Runs in SIESTA 5.4.2 with revPBE gave the density of states near the Fermi level and work function of the 7 films that contain nitrogen listed in the table. The crystal structures had been relaxed with PBE before these calculations.

```
crystal,crystal structure,film,DOS within 0.2 eV of the Fermi level (states/eV per atom),work function (eV)
HfN(001),rock salt,11.3 Å,0.3,1.86
ZrTiN2(100),Pmmn,9.3 Å,0.4,2.68
ZrHfN2(010),C2/m,6.5 Å,0.5,2.60
HfTi2CN2(110),I4/mmm,4.4 Å,0.5,2.44
Nb2V2CN3(010),Cm,6.1 Å,0.6,3.41
Re2N(10-10),P6_3/mmc,7.4 Å,0.6,4.98
ZrTi7N4(010),Amm2,3.5 Å,0.8,2.99
```

Crystals with a larger work function mostly had a higher density of states near the Fermi level as well. ZrTiN2(100) and HfTi2CN2(110) were one exception. Although ZrTiN2(100) had the larger work function (2.68 eV, against 2.44 eV for HfTi2CN2(110)), its density of states near the Fermi level of 0.4 states/eV per atom was lower than the 0.5 states/eV per atom of HfTi2CN2(110). The largest work function in the table was found for Re2N(10-10), at 4.98 eV. The smallest work function was that of HfN(001), at 1.86 eV. For the 3 crystals that contain hafnium, the mean work function came to 2.30 eV. For the remaining crystals it came to 3.52 eV.